The table lists 12 crystals of space group R3m that contain nitrogen with their volume per atom, density of states near the Fermi level and formation energy, all calculated with PBEsol in VASP.

```
crystal	volume per atom (Å³)	DOS within 0.2 eV of the Fermi level (states/eV per atom)	formation energy (eV/atom)
HfNb2V2N5	9.9	0.59	-1.324
Ti2NbVN4	9.4	0.50	-1.573
ZrTi2MoN4	10.0	0.47	-1.522
Ti3VC2N2	9.3	0.40	-1.304
Zr2Hf3B4N	13.4	0.36	-0.767
Zr2HfNb2N5	11.2	0.36	-1.683
Zr3VC2N2	11.4	0.34	-1.256
Hf3VC2N2	11.0	0.33	-1.325
B3Sb2N5	9.4	0.28	-0.047
In5Sb3N2	25.9	0.22	0.280
Ga2In2Sb3N	26.4	0.17	0.090
Zr3HfC3N	12.4	0.16	-1.242
```

The highest density of states near the Fermi level in the set belongs to HfNb2V2N5 at 0.59 states/eV per atom, the lowest to Zr3HfC3N at 0.16 states/eV per atom. As a tendency, the crystals with the higher densities of states near the Fermi level are those with the lower formation energies, with some exceptions. This does not hold for HfNb2V2N5 against Zr2HfNb2N5. With 0.59 states/eV per atom its density of states near the Fermi level is higher than the 0.36 states/eV per atom of Zr2HfNb2N5, but its formation energy is higher: -1.324 eV/atom compared with -1.683 eV/atom. For Ti3VC2N2 0.40 states/eV per atom, Zr3VC2N2 0.34 states/eV per atom, Hf3VC2N2 0.33 states/eV per atom, where one element moves down its group, the density of states near the Fermi level goes down at each step. Averaged over the 3 crystals that contain niobium, the density of states near the Fermi level is 0.48 states/eV per atom. Over the rest it is 0.30 states/eV per atom.